The table below lists the volume per atom, Debye temperature, formation energy and Young's modulus of 11 crystals that contain strontium, all calculated with SevenNet-0 in SevenNet.

```
crystal     structure  volume per atom (Å³)  elastic Debye temperature (K)  formation energy (eV/atom)  Young's modulus (GPa)
SrLa3Bi2         Immm                 35.61                          112.1                       −0.69                     24
SrPbO3           Imma                 15.49                          319.4                       −1.76                    111
Sr2LiRuO6        I4/m                 12.26                          361.9                       −1.91                     86
Sr3InO          Pm-3m                 28.33                          244.2                       −1.40                     60
BaSrO4           Amm2                 20.07                          203.6                       −1.85                     30
Sr2HfTaO6      P4/mmm                 13.85                          425.9                       −3.13                    187
Sr2NbBiO6        Amm2                 24.34                          190.0                       −2.41                     29
BaSrHfTiO6       Pmm2                 13.77                          484.3                       −3.28                    204
SrCaMg2O8         P-1                 11.83                          446.2                       −1.75                     87
Sr3ZrOsO7        I4mm                 14.68                          406.9                       −2.52                    145
SrZnSi2O6        C2/c                 12.13                          503.3                       −2.64                    130
```

The Young's modulus spans from 24 GPa for SrLa3Bi2 up to 204 GPa for BaSrHfTiO6. As a rule of thumb for this set, the higher the Debye temperature, the higher the Young's modulus, with some exceptions. The trend does not hold for SrCaMg2O8 and Sr3ZrOsO7. SrCaMg2O8 has a higher Debye temperature than Sr3ZrOsO7 (446.2 K and 406.9 K). Its Young's modulus of 87 GPa is still lower than the 145 GPa of Sr3ZrOsO7.